Mean nearest-neighbour distance and surface energy of films with (100) faces

The table below gives the mean nearest-neighbour distance and surface energy for 12 films with (100) faces, all of them calculated with PET-OMAD-S in UPET.

```
crystal         crystal structure    film  mean nearest-neighbour distance (Å)  surface energy (J/m²)
TaNbN2(100)                  Imm2   5.9 Å                               2.0878                  2.913
NaAlGe(100)                P4/nmm   8.3 Å                               2.7188                  0.643
TiW3(100)                    C2/m   8.9 Å                               2.6597                  3.160
Ta4NbC5(100)                 C2/m   9.1 Å                               2.1014                  3.685
Al3Sn(100)                 I4/mmm  10.6 Å                               2.9275                  0.703
TiWO4(100)                   Cmmm   6.7 Å                               1.8764                  1.036
TiPt(100)                    Pmma  13.7 Å                               2.6646                  1.978
LaPd2Sb2(100)              P4/nmm   4.6 Å                               2.6916                  0.668
VW(100)                      Cmmm  10.8 Å                               2.5678                  3.599
SrCu2Sb2(100)              P4/nmm   6.8 Å                               2.7154                  0.614
In5Sb3As2(100)              I-4m2   6.9 Å                               2.7150                  0.467
Sc2GeTe4(100)               I-4m2   8.7 Å                               2.7897                  0.337
```

The calculated surface energy is lowest for Sc2GeTe4(100), with 0.337 J/m², and highest for Ta4NbC5(100), with 3.685 J/m². I observe a general tendency for the mean nearest-neighbour distance to be smaller in crystals whose surface energy is higher, with some exceptions.

The trend breaks down for Al3Sn(100) relative to In5Sb3As2(100). Its surface energy is higher, at 0.703 J/m² against 0.467 J/m², but its mean nearest-neighbour distance is larger, at 2.9275 Å against 2.7150 Å. Of the crystals in the table, 3 contain antimony. Their surface energy averages 0.583 J/m², against 2.006 J/m² for all others.